Films with (11-20) faces: band gap and surface energy

Collected below are 16 films with (11-20) faces and their band gap and surface energy, each value the result of a PBEsol calculation in Quantum ESPRESSO.

```
crystal           crystal structure    film  band gap (eV)  surface energy (J/m²)
MgZn2CdS4(11-20)               P3m1   3.9 Å            2.9                  0.395
ZnAlAsSe(11-20)                 R3m   4.0 Å            2.4                  0.507
FeCo(11-20)                    R-3m   7.5 Å            0.0                  2.750
Al(11-20)                       hcp  11.4 Å            0.0                  1.126
Al2Ni(11-20)              CdI2 type   5.6 Å            0.0                  1.615
Si2GeC(11-20)                   R3m   7.0 Å            0.0                  1.215
AlAg(11-20)                 WC type   8.8 Å            0.0                  1.086
MgZnCd2S4(11-20)               P3m1   6.0 Å            2.4                  0.458
Hf2CN(11-20)                   R-3m   6.4 Å            0.0                  3.514
ZnHgSeS(11-20)                  R3m  16.3 Å            0.7                  0.305
In2AsP(11-20)                  P3m1   4.2 Å            1.8                  0.474
ZrNbC2(11-20)                  R-3m   4.8 Å            0.0                  3.548
Bi(11-20)                      R-3m  11.3 Å            0.0                  0.446
NbWMo(11-20)                   P3m1   6.7 Å            0.0                  3.194
WSiC2(11-20)                 P6_3mc   7.7 Å            0.0                  2.182
Al6Ni(11-20)                   R-3m   5.6 Å            0.0                  1.258
```

By and large, the higher the surface energy, the smaller the band gap. ZnAlAsSe(11-20) and Bi(11-20) go against this tendency. ZnAlAsSe(11-20) has the higher surface energy (0.507 J/m² against 0.446 J/m²), yet its band gap is larger than that of Bi(11-20): 2.4 eV compared with 0.0 eV. Likewise, the surface energy of MgZnCd2S4(11-20) is higher than that of ZnHgSeS(11-20), 0.458 J/m² compared with 0.305 J/m², and still its band gap is larger: 2.4 eV for MgZnCd2S4(11-20), 0.7 eV for ZnHgSeS(11-20).